**Table of ionisation energy, electron affinity and band gap, films with (100) faces that contain nitrogen**

Below, 6 films with (100) faces that contain nitrogen with their ionisation energy, electron affinity and band gap, each value calculated at the r2SCAN level in VASP 6.6.1. Before these calculations, all crystal structures were relaxed with PBE.

| crystal | crystal structure | film | ionisation energy (eV) | electron affinity (eV) | band gap (eV) |
|---|---|---|---|---|---|
| Sc2Al3GaN6(100) | C2/m | 13.6 Å | 3.87 | 2.748 | 1.118 |
| YSc5N6(100) | C2/m | 20.6 Å | 3.97 | 3.730 | 0.241 |
| Al4N3F3(100) | C2 | 16.4 Å | 4.90 | 2.821 | 2.075 |
| MgSiN2(100) | Pna2_1 | 13.3 Å | 4.97 | 2.338 | 2.635 |
| Ga3As2N(100) | Imm2 | 5.7 Å | 5.40 | 4.381 | 1.014 |
| Si2CN4(100) | Aea2 | 13.8 Å | 6.84 | 2.613 | 4.227 |

- Electron affinity ranges from 2.338 eV for MgSiN2(100) to 4.381 eV for Ga3As2N(100).
- There is an inverse tendency between electron affinity and band gap. Where the electron affinity is larger, the band gap is mostly smaller.
- Al4N3F3(100) goes against this: its electron affinity is larger than that of Sc2Al3GaN6(100) (2.821 eV against 2.748 eV), yet its band gap is larger (2.075 eV against 1.118 eV).